The table lists the layer spacing, mean nearest-neighbour distance and energy above the bulk of 6 sheets that contain fluorine. All values were calculated with PBE+D3(BJ) in the unnamed code.

| crystal | form | layer spacing (Å) | mean nearest-neighbour distance (Å) | energy above the bulk (J/m²) |
|---|---|---|---|---|
| KYI2F2 | 2 layers | 10.86 | 2.6372 | 0.8 |
| CaBiS2F | 2 layers | 13.75 | 2.5076 | 0.7 |
| BiSbN2F2 | 2 layers | 5.90 | 2.0957 | 0.5 |
| SrIF | 2 layers | 8.91 | 2.8096 | 0.3 |
| BaSnF4 | 2 layers | 10.83 | 2.3430 | 0.3 |
| Sc2Br3F3 | 3 layers | 5.62 | 2.2832 | 0.2 |

CaBiS2F has the largest layer spacing in the table, 13.75 Å. Sc2Br3F3 has the smallest layer spacing, 5.62 Å. In most cases, the layer spacing is larger where the energy above the bulk is higher. This is a tendency, not a rule. One exception is BiSbN2F2. It has a higher energy above the bulk than BaSnF4 (0.5 J/m² against 0.3 J/m²), but its layer spacing is smaller (5.90 Å against 10.83 Å).